**Films that contain tantalum: work function and density of states near the Fermi level**

Below are 9 films that contain tantalum. The work function and density of states near the Fermi level shown for them are PBE results from VASP 6.6.1.

| crystal | crystal structure | film | work function (eV) | DOS within 0.2 eV of the Fermi level (states/eV per atom) |
|---|---|---|---|---|
| HfTa2V2C5(010) | Imm2 | 8.8 Å | 3.791 | 0.435 |
| TiTaC2(11-20) | R-3m | 6.2 Å | 4.002 | 0.594 |
| Ta2NbSi6(001) | C222 | 19.8 Å | 4.188 | 0.587 |
| TiTaMo2(010) | – | 9 Å, Ti at the surface | 4.433 | 1.185 |
| Ta4Au(111) | – | 10 Å, Au at the surface | 4.604 | 1.168 |
| Ta5Ge2As3(100) | – | 9 Å, Ge at the surface | 4.632 | 0.649 |
| TaIrSi(010) | Pnma | 5.7 Å | 4.700 | 0.671 |
| TaMo4(010) | Fmmm | 6.8 Å | 4.709 | 0.954 |
| Ta5W2N7(11-20) | – | 10 Å, W at the surface | 4.736 | 0.410 |

For these crystals, the work function and the density of states near the Fermi level show no clear link.